For 14 crystals of space group Cm, the volume per atom and density were calculated with PBEsol using VASP 6.6.1. The results are collected in the following table. Unlike the other columns, the mean atomic mass is derived from the formula alone and was not calculated.

| crystal | mean atomic mass (u) | volume per atom (Å³) | density (g/cm³) |
|---|---|---|---|
| RbBr | 83 | 35.1 | 3.91 |
| Ge13Sn3 | 81 | 25.0 | 5.39 |
| Si8N8O3 | 20 | 12.0 | 2.79 |
| CoPt9Ir6 | 185 | 14.4 | 21.36 |
| NaI | 75 | 33.7 | 3.69 |
| K8Ta5Nb3O24 | 47 | 12.7 | 6.14 |
| GaAl3N4 | 26 | 10.7 | 4.02 |
| Ga3InN4 | 48 | 12.3 | 6.40 |
| Al3Ga5N8 | 34 | 11.0 | 5.11 |
| SiC3 | 16 | 8.1 | 3.27 |
| Si5Ge11 | 59 | 21.8 | 4.47 |
| ScAl7N8 | 22 | 10.9 | 3.30 |
| NaSi2P3 | 29 | 18.3 | 2.61 |
| GaBAs2 | 58 | 17.7 | 5.41 |

As a rule, the crystals whose volume per atom is larger are also those whose mean atomic mass is higher. The tendency is not without exceptions. One departure from the trend concerns NaI and CoPt9Ir6. With a volume per atom of 33.7 Å³, NaI lies above CoPt9Ir6 at 14.4 Å³, but its mean atomic mass, 75 u, is lower than that of CoPt9Ir6, 185 u. The largest volume per atom in the table belongs to RbBr (35.1 Å³), the smallest to SiC3 (8.1 Å³).